## Computed surface energy, mean nearest-neighbour distance and work function of selected films with (110) faces

The surface energy, mean nearest-neighbour distance and work function of 11 films with (110) faces were obtained from r2SCAN calculations performed with VASP and are collected in the table.

```
crystal        crystal structure    film  surface energy (J/m²)  mean nearest-neighbour distance (Å)  work function (eV)
ZrAlMoN3(110)               I4mm   8.6 Å                   1.13                                2.038               2.925
CaHg(110)              CsCl type  10.5 Å                   0.66                                3.207               3.229
MnFe(110)              CsCl type   5.9 Å                   2.13                                2.464               4.479
Ti2AlCu(110)                Pmmm   4.6 Å                   1.85                                2.579               4.596
Si3C(110)                   Imm2  12.9 Å                   1.56                                1.887               4.652
Ag5Au4(110)               I4/mmm  18.3 Å                   0.94                                2.883               4.666
AlRu(110)              CsCl type   4.2 Å                   2.60                                2.542               4.745
NiPdSi2(110)                Pmm2   6.8 Å                   0.91                                2.351               4.822
Cr2In(110)                I4/mmm   4.3 Å                   1.37                                2.271               4.824
Ir(110)                      fcc   8.1 Å                   3.06                                2.609               4.934
PtRu(110)                 P4/mmm  11.4 Å                   2.61                                2.655               5.313
```

No systematic dependence of the work function on the mean nearest-neighbour distance can be discerned from these data. The mean nearest-neighbour distance ranges from 1.887 Å for Si3C(110) to 3.207 Å for CaHg(110).